### Computed values of band gaps for crystals of four elements

Listed below are 18 crystals of four elements with their band gaps. The values were calculated in PySCF at the HSE06 level. All crystals were taken in structures that had already been relaxed with PBE. Unlike the other columns, the mean atomic mass followed directly from the chemical formula.

```
crystal            mean atomic mass (u)  band gap (eV)
In3SbAsP (P3m1)                   95.35          0.000
Hg4TeSe2S (P3m1)                 140.00          0.000
CdHg2Te2Se (P3m1)                141.29          0.000
HgSiSbN (P3m1)                    91.11          0.000
AlGaInSb3 (P3m1)                  96.13          0.174
SnPb3SeS3 (Pm-3m)                114.43          0.282
Li3LaBiP (P3m1)                   66.61          0.375
ZnCdHgTe3 (P3m1)                 126.86          0.503
SnPb2SeS2 (P3m1)                 112.70          0.569
Li3LaSbP (P3m1)                   52.08          0.580
AlInSbP (Pm)                      73.63          0.658
LaAgSO (P3m1)                     73.71          0.814
Li3LaAsP (P3m1)                   44.27          0.841
Ag2GePbSe4 (I-4)                 101.43          1.029
ZnCdHgS3 (P3m1)                   79.09          1.155
Al4SbAsP2 (P-42m)                 45.82          1.196
AlGa2BP4 (Pm)                     37.64          1.473
ScGaCu2O4 (P-3m1)                 38.22          1.657
```

For Li3LaAsP 0.841 eV, Li3LaSbP 0.580 eV, Li3LaBiP 0.375 eV, where only one element moved down its group, the band gap decreased step by step. In most cases, a higher mean atomic mass went with a smaller band gap. One counterexample was Ag2GePbSe4, whose mean atomic mass of 101.43 u was higher than that of Li3LaBiP, at 66.61 u. Its band gap, 1.029 eV, was nevertheless larger than the 0.375 eV found for Li3LaBiP. Splitting the table into the 3 crystals that contain gallium and the rest gave mean band gaps of 1.101 eV and 0.533 eV.